Net spin moment per atom and density of states near the Fermi level for a set of crystals that contain cobalt

We consider here 11 crystals that contain cobalt, whose net spin moment per atom and density of states near the Fermi level were computed with PBEsol in SIESTA 5.4.2 and are listed in the table that follows.

<table>
<tr><th>crystal</th><th>net moment per atom (μB)</th><th>DOS within 0.2 eV of the Fermi level (states/eV per atom)</th></tr>
<tr><td>Co4Pd (I4/mmm)</td><td>1.40</td><td>1.082</td></tr>
<tr><td>Co3Pt2 (P-3m1)</td><td>1.09</td><td>0.966</td></tr>
<tr><td>CoNiPt (I4mm)</td><td>0.93</td><td>1.095</td></tr>
<tr><td>CoCu5 (C2/m)</td><td>0.23</td><td>0.848</td></tr>
<tr><td>CoNi6Pt (P4/mmm)</td><td>0.73</td><td>1.429</td></tr>
<tr><td>Co3Sn2TeSe (R3m)</td><td>0.09</td><td>0.672</td></tr>
<tr><td>FeCo3 (R-3m)</td><td>1.80</td><td>1.070</td></tr>
<tr><td>AlCo (WC type)</td><td>0.26</td><td>0.701</td></tr>
<tr><td>Co2Ni3Cu2 (Cm)</td><td>0.69</td><td>1.109</td></tr>
<tr><td>TiCo2Ni (P4/mmm)</td><td>0.42</td><td>0.926</td></tr>
<tr><td>Al5CoCu3 (P2/m)</td><td>0.07</td><td>0.454</td></tr>
</table>

- A larger net spin moment per atom tends to accompany a higher density of states near the Fermi level in this table.
- The tendency does not hold for FeCo3 and CoNi6Pt. Although the net spin moment per atom of FeCo3 is larger (1.80 μB as against 0.73 μB), its density of states near the Fermi level of 1.070 states/eV per atom is lower than the 1.429 states/eV per atom of CoNi6Pt.
- At 1.429 states/eV per atom, the density of states near the Fermi level of CoNi6Pt is the highest in the table, whereas that of Al5CoCu3, at 0.454 states/eV per atom, is the lowest.